**Linear thermal expansion coefficient at 300 K, shear modulus and Poisson's ratio across crystals of space group Pm-3m that contain arsenic**

The table below gives linear thermal expansion coefficient at 300 K, shear modulus and Poisson's ratio for 11 crystals of space group Pm-3m that contain arsenic, all calculated with PBEsol using VASP.

```
crystal	linear thermal expansion at 300 K (×10⁻⁶/K)	shear modulus (GPa)	Poisson's ratio
Y4AsP3	9.2	61	0.223
Y4As3P	9.7	57	0.226
LaY3As4	10.0	50	0.236
Sc4AsP3	9.7	64	0.239
Sc4As3P	10.2	59	0.243
LaSc3As4	11.6	49	0.249
La3YAs4	10.1	44	0.250
La4AsP3	9.2	45	0.253
La4As3P	9.6	43	0.255
La4SbAs3	10.3	38	0.259
La4Sb3As	10.7	33	0.267
```

Poisson's ratio ranges from 0.223 for Y4AsP3 up to 0.267 for La4Sb3As. Sorting by Poisson's ratio puts the crystals roughly, but not exactly, in order of falling shear modulus. One case against the trend: for Sc4AsP3 the Poisson's ratio is 0.239 and the shear modulus is 64 GPa, for Y4As3P the Poisson's ratio is 0.226 and the shear modulus is 57 GPa. The higher Poisson's ratio here comes with the higher shear modulus.